Work function and density of states near the Fermi level for a set of films with (001) faces that contain silicon

optB88-vdW calculations in CP2K 2026.2 give the work function and density of states near the Fermi level of the 6 films with (001) faces that contain silicon listed here. Before these calculations, all structures had been relaxed with PBEsol.

| crystal | crystal structure | film | work function (eV) | DOS within 0.2 eV of the Fermi level (states/eV per atom) |
|---|---|---|---|---|
| PtSi(001) | Pnma | 11.8 Å | 4.867 | 0.278 |
| NiSi(001) | – | 9 Å, Ni at the surface | 4.822 | 0.316 |
| Ni3PtSi4(001) | – | 9 Å, Pt at the surface | 5.068 | 0.326 |
| Ta3Si2Ge4(001) | C2 | 20.0 Å | 4.512 | 0.546 |
| WSi2(001) | I4/mmm | 7.8 Å | 4.726 | 0.583 |
| ScSi(001) | Cmcm | 12.7 Å | 3.980 | 0.653 |

In most cases, the crystals with the larger work function have the lower density of states near the Fermi level. Exceptions exist. For Ni3PtSi4(001), the work function is 5.068 eV and the density of states near the Fermi level 0.326 states/eV per atom, for PtSi(001) they are 4.867 eV and 0.278 states/eV per atom, so the work function of Ni3PtSi4(001) is larger while its density of states near the Fermi level is higher. The highest density of states near the Fermi level in the table belongs to ScSi(001), 0.653 states/eV per atom, the lowest to PtSi(001), 0.278 states/eV per atom.